## Debye temperature, Drude plasma energy, elastic constant C33 and elastic constant C12 of crystals of space group P4/mmm

The values in this table are calculated Debye temperature, Drude plasma energy, elastic constant C33 and elastic constant C12 for 16 crystals of space group P4/mmm, obtained with r2SCAN as implemented in the unnamed plane-wave code.

| crystal | elastic Debye temperature (K) | Drude plasma energy (eV) | C33 (GPa) | C12 (GPa) |
|---|---|---|---|---|
| TaNbW2 | 277.85 | 8.0 | 383.0 | 223.9 |
| Hf2AlCu | 282.42 | 4.2 | 167.6 | 93.0 |
| Ta2PtW | 285.84 | 5.0 | 335.4 | 172.3 |
| NiAgIr2 | 321.85 | 6.7 | 288.6 | 214.2 |
| HfNbGe2 | 323.18 | 4.4 | 317.9 | 146.0 |
| NiCu2Ag | 328.70 | 6.0 | 182.1 | 128.3 |
| Ta2AlCu | 331.18 | 4.9 | 242.5 | 88.6 |
| TiAgIr2 | 369.73 | 4.3 | 336.0 | 175.7 |
| ZrTaAl2 | 386.37 | 5.3 | 192.9 | 59.1 |
| Al3Ag | 411.38 | 9.4 | 174.3 | 57.1 |
| NiRuSi4 | 433.58 | 5.2 | 233.6 | 117.0 |
| NiIr3 | 436.41 | 7.8 | 453.7 | 170.8 |
| AlIr2W | 438.87 | 5.9 | 441.7 | 125.4 |
| TaWGe4 | 460.63 | 4.1 | 380.5 | 130.3 |
| Al2NiRu | 572.08 | 5.0 | 352.5 | 137.8 |
| HfNbCN | 611.32 | 7.5 | 564.9 | 214.2 |

The Drude plasma energy is highest for Al3Ag (9.4 eV) and lowest for TaWGe4 (4.1 eV). The Drude plasma energy and the elastic constant C12 show no clear relation in this table.